## Change in volume per atom, substitution energy, distance to the site's neighbours and density of states near the Fermi level of cobalt-doped crystals

The following 11 cobalt-doped crystals are listed with their change in volume per atom, substitution energy, distance to the site's neighbours and density of states near the Fermi level, as calculated with PBEsol in the unnamed program.

| crystal | crystal structure | defect | change in volume (%) | substitution energy (eV) | mean distance to neighbours (Å) | DOS within 0.4 eV of the Fermi level (states/eV per atom) |
|---|---|---|---|---|---|---|
| VIr3 | Cu3Au type | Co-doped, cell of 32 atoms | -0.83 | 0.444 | 2.64 | 0.664 |
| IrSn2 | fluorite | Co-doped, cell of 24 atoms | -1.35 | 0.615 | 2.67 | 0.466 |
| TaAl5Rh4 | P4/mmm | Co-doped, cell of 40 atoms | -0.30 | 2.521 | 2.57 | 0.394 |
| Mn3Al10 | P6_3/mmc | Co-doped, cell of 26 atoms | -0.25 | -0.469 | 2.59 | 0.504 |
| Rh | fcc | Co-doped, cell of 27 atoms | -0.71 | 0.289 | 2.65 | 1.396 |
| Pd2Si | P-62m | Co-doped, cell of 27 atoms | -1.23 | 0.669 | 2.28 | 0.300 |
| Al4Ni3Rh | P4/mmm | Co-doped, cell of 32 atoms | -0.21 | 0.171 | 2.46 | 0.486 |
| MnAlFe2 | Heusler | Co-doped, cell of 32 atoms | 0.10 | -0.169 | 2.43 | 0.856 |
| V3Pt | Pm-3n | Co-doped, cell of 32 atoms | -1.18 | 0.971 | 2.59 | 1.227 |
| Ni5Pd | C2/m | Co-doped, cell of 36 atoms | 0.03 | 0.001 | 2.52 | 1.460 |
| Cu5AgSn2 | Amm2 | Co-doped, cell of 32 atoms | -0.68 | 0.372 | 2.72 | 0.327 |

As a rule, a larger change in volume per atom goes with a lower substitution energy, though the pattern is not strict. The trend does not hold everywhere. Compared with Co-doped VIr3, Co-doped TaAl5Rh4 has a larger change in volume per atom (-0.30 % against -0.83 %), but its substitution energy is higher (2.521 eV against 0.444 eV). The same holds for Co-doped V3Pt and Co-doped IrSn2: although Co-doped V3Pt has a larger change in volume per atom, -1.18 % compared with -1.35 %, its substitution energy (0.971 eV) is higher than that of Co-doped IrSn2 (0.615 eV). Of the crystals in the table, Co-doped TaAl5Rh4 has the highest substitution energy at 2.521 eV, and Co-doped Mn3Al10 has the lowest, at -0.469 eV. Grouping the table shows a mean substitution energy of 0.994 eV among the 3 crystals that contain rhodium and of 0.304 eV among the remainder.